### The band gap, volume per atom and effective hole mass of crystals that contain tin

The table lists the band gap, volume per atom and effective hole mass of 8 crystals that contain tin, all calculated with r2SCAN+rVV10 in the unnamed plane-wave code.

| crystal | band gap (eV) | volume per atom (Å³) | hole mass (mₑ) |
|---|---|---|---|
| GeSnS3 (P2_1/c) | 1.626 | 24.43 | 0.69 |
| MgSn3O4 (Amm2) | 1.095 | 17.08 | 0.77 |
| ZnSn3O4 (Amm2) | 0.907 | 17.06 | 0.69 |
| Mg3Sn5O8 (P4mm) | 1.252 | 16.56 | 1.49 |
| MgZn2Sn5O8 (Pmm2) | 1.289 | 16.45 | 1.48 |
| Mg2ZnSn5O8 (Pmm2) | 1.219 | 16.43 | 1.83 |
| Zn3Sn5O8 (P4mm) | 1.287 | 16.31 | 1.55 |
| SnO2 (rutile) | 1.815 | 12.00 | 1.40 |

On the whole, the effective hole mass falls as the volume per atom rises: where the volume per atom is larger, the effective hole mass is mostly smaller. Mg3Sn5O8 and SnO2 run against this trend: Mg3Sn5O8 has the larger volume per atom (16.56 Å³ against 12.00 Å³), yet its effective hole mass is larger, 1.49 mₑ against 1.40 mₑ.